For each of 10 elemental crystals, the table gives the Fermi velocity and volume per atom as calculated with AM05 in VASP 6.6.1.

\begin{tabular}{lrr}
\hline
crystal & mean Fermi velocity (×10⁵ m/s) & volume per atom (Å³) \\
\hline
Cu (fcc) & 10.989 & 11.34 \\
Pd (Cmcm) & 3.177 & 15.16 \\
Mo (bcc) & 8.077 & 15.29 \\
Si (Pm-3m) & 13.232 & 15.69 \\
Ag (bcc) & 13.745 & 16.77 \\
Nb (bcc) & 5.702 & 17.66 \\
Cd (hcp) & 14.104 & 21.18 \\
Sn (fcc) & 15.303 & 26.36 \\
In (Pm-3m) & 13.689 & 27.44 \\
Sr (bcc) & 2.774 & 52.56 \\
\hline
\end{tabular}

In this set, Sr has the largest volume per atom and Cu the smallest volume per atom, with values of 52.56 Å³ and 11.34 Å³. The Fermi velocity does not follow the volume per atom in any clear way here.